We calculated the defect formation energy, outward shift of the neighbours and maximum shift of a host atom of 10 point defects in crystals that contain iron with PBEsol, using the unnamed plane-wave code, and the results are given below.

```
crystal	crystal structure	defect	defect formation energy (eV)	mean outward shift of neighbours (Å)	max. shift of a host atom (Å)
Fe3P	I-4	Fe-on-P antisite, cell of 32 atoms	1.43	0.004	0.055
FeCo2NiB2	Cm	Fe vacancy, cell of 35 atoms	1.84	-0.036	0.083
Sr3Fe2CuO6	P4/mmm	Sr vacancy (site 2 of 2), cell of 47 atoms	5.68	0.104	0.189
TiFeO3	R-3	Fe vacancy, cell of 39 atoms	0.29	0.115	0.151
Fe2B	I4/mcm	Fe-on-B antisite, cell of 24 atoms	1.65	0.067	0.085
FeNi6Pt	Fm-3m	Ni-on-Pt antisite, cell of 32 atoms	0.32	-0.041	0.041
FeCo8Ni3	P-31m	Ni-on-Co antisite (next to 8 Co, 1 Fe and 3 Ni), cell of 36 atoms	-0.03	0.002	0.012
Li2FeCl4	Cmmm	Li vacancy, cell of 27 atoms	2.23	0.037	0.143
FeAs2	Pnnm	Fe vacancy, cell of 23 atoms	2.39	-0.042	0.105
FeCoB	Fmmm	Co-on-Fe antisite, cell of 36 atoms	0.15	-0.003	0.022
```

Where the maximum shift of a host atom was larger, the defect formation energy was usually higher too. The Fe vacancy in TiFeO3 and the Fe vacancy in FeCo2NiB2 went against this. The Fe vacancy in TiFeO3 had the larger maximum shift of a host atom, 0.151 Å against 0.083 Å, but its defect formation energy, 0.29 eV, was lower than the 1.84 eV of the Fe vacancy in FeCo2NiB2. The Sr vacancy in Sr3Fe2CuO6 had the largest maximum shift of a host atom, 0.189 Å, and the Ni-on-Co antisite in FeCo8Ni3 the smallest, 0.012 Å. Energies were computed for neutral defects, with the pure elements as the reference for exchanged atoms.